### Volume per atom and Young's modulus computed for crystals of space group Cm

Listed below are 19 crystals of space group Cm together with their volume per atom and Young's modulus. All values were obtained from PET-OMAD-S calculations performed in UPET.

```
crystal,volume per atom (Å³),Young's modulus (GPa)
Mg6Se5S,25.516,33.73
Mg6Te3Se2S,28.835,34.18
MgCd7Te5Se3,31.627,35.32
Mg2Cd2Se3S,26.244,37.62
Sn4Te2SeS5,25.523,48.10
In8AsP7,25.853,67.19
Ga5InAs3P3,22.246,93.54
Si4GeSn,22.463,96.69
Al5GaIn2As6N2,20.541,100.27
Ga6As4PN,20.056,105.53
Al2B4Sb2As3P,17.688,141.78
TiTaNb2Al8,15.777,176.00
Al3GaO6,9.757,240.91
GaB5As3N3,10.516,256.83
HfTa6NbC4,13.864,265.53
TaNbWP3,15.018,288.33
Sc3Ga2InN6,10.899,289.33
Sc2Al3InN6,10.075,321.70
TaNbC2,10.990,378.51
```

The Young's modulus ranges from 33.73 GPa for Mg6Se5S to 378.51 GPa for TaNbC2. Across the table, the volume per atom mostly falls as the Young's modulus rises, though not in every case. TaNbC2 and Al3GaO6 run against the tendency: with a Young's modulus of 378.51 GPa against 240.91 GPa, TaNbC2 has the higher Young's modulus, whereas its volume per atom, 10.990 Å³ against 9.757 Å³, is larger. The 5 crystals that contain selenium have a mean Young's modulus of 37.79 GPa, compared with 201.58 GPa for the others.

Users should be aware that some crystals in this set exist only on paper, and that calculations of this kind do not show whether every crystal can be made.